Minimum optical phonon frequency and Young's modulus of crystals that contain gallium

I ran PET-MAD-S 1.6 calculations in UPET 0.3.1 for 10 crystals that contain gallium, and the table collects their minimum optical phonon frequency and Young's modulus.

| crystal | structure | min. optical phonon at Γ (cm⁻¹) | Young's modulus (GPa) |
|---|---|---|---|
| AlGaAg2Te4 | I-4 | 35 | 44.9 |
| Ga2InBi2P | I-4m2 | 31 | 57.5 |
| Mg4GaBi | R-3m | 63 | 66.3 |
| GaIn3SbP3 | Pmm2 | 50 | 79.6 |
| GaHgO2 | P6_3/mmc | -135 | 103.7 |
| Ga4InP5 | Cm | 70 | 113.0 |
| AlGa2AsP2 | Imm2 | 89 | 113.4 |
| Al2GaBAs4 | P3m1 | 62 | 121.0 |
| GaInO3 | P6_3/mmc | 88 | 223.0 |
| AlGaWO6 | P-42_1m | 71 | 314.7 |

Of all entries, AlGaWO6 has the highest Young's modulus, at 314.7 GPa, and AlGaAg2Te4 has the lowest, at 44.9 GPa. I see a general tendency for a higher minimum optical phonon frequency to go with a higher Young's modulus. One exception is AlGaAg2Te4: its minimum optical phonon frequency is higher than that of GaHgO2 (35 cm⁻¹ against -135 cm⁻¹), yet its Young's modulus is lower (44.9 GPa against 103.7 GPa). I also found Ga4InP5 and Al2GaBAs4 going against it. With 70 cm⁻¹ against 62 cm⁻¹, Ga4InP5 has a higher minimum optical phonon frequency than Al2GaBAs4, while its Young's modulus of 113.0 GPa is lower than that of Al2GaBAs4, which is 121.0 GPa. The 3 crystals that contain oxygen have a mean Young's modulus of 213.8 GPa. The others average 85.1 GPa.

In the phonon table, a negative frequency stands for an imaginary one. Where one appears, the structure is not stable in this form. These calculations say nothing about whether every crystal listed here can actually be made, and some are known only on paper.